For 8 crystals with the rutile structure that contain hydrogen we calculated band gap and lattice parameter a with PBEsol, using VASP 6.6.1, and collected the results in the table.

```
crystal  band gap (eV)   a (Å)
LaH2              0.00  4.8050
EuH2              0.00  4.9779
PbH2              0.00  4.9454
TiH2              0.00  3.8382
HgH2              1.55  5.1105
CaH2              2.55  4.9996
BeH2              3.28  3.8066
MgH2              3.48  4.4692
```

No crystal here exceeds the lattice parameter a of HgH2, which is 5.1105 Å, and none falls below that of BeH2, which is 3.8066 Å. The lattice parameters a do not follow the band gaps in any recognisable pattern. Replacing one element by its heavier group neighbours, as in BeH2 3.8066 Å, MgH2 4.4692 Å, CaH2 4.9996 Å, increases the lattice parameter a each time.